Below are calculated values of ionisation energy, electron affinity and band gap for 12 single layers. All calculations used PBEsol+D3 in GPAW 26.7.0. The geometries used here come from an earlier relaxation with PBE+D3(BJ).

| crystal | ionisation energy (eV) | electron affinity (eV) | band gap (eV) |
|---|---|---|---|
| Mg2BrCl3 | 7.864 | 2.329 | 5.5 |
| InClO | 7.683 | 5.052 | 2.6 |
| CdHgBr4 | 7.019 | 4.766 | 2.3 |
| SnS2 | 6.693 | 5.164 | 1.5 |
| SiS2 | 6.483 | 3.312 | 3.2 |
| Ga3SeS2 | 6.059 | 3.902 | 2.2 |
| Bi2TeSe2 | 5.923 | 4.833 | 1.1 |
| SiP | 5.783 | 4.007 | 1.8 |
| InBiSe3 | 5.720 | 5.144 | 0.6 |
| GeS2 | 5.599 | 4.207 | 1.4 |
| InSe | 5.473 | 3.782 | 1.7 |
| InTe | 5.255 | 3.699 | 1.6 |

The ionisation energy and the band gap tend to rise together. Where the ionisation energy is higher, the band gap is mostly larger. The tendency does not hold for Bi2TeSe2 and InSe. Although Bi2TeSe2 has the higher ionisation energy, 5.923 eV against 5.473 eV, its band gap of 1.1 eV is smaller than the 1.7 eV of InSe. SnS2 also runs against the tendency. Its ionisation energy is higher than that of SiP (6.693 eV against 5.783 eV), yet its band gap is smaller than that of SiP (1.5 eV against 1.8 eV).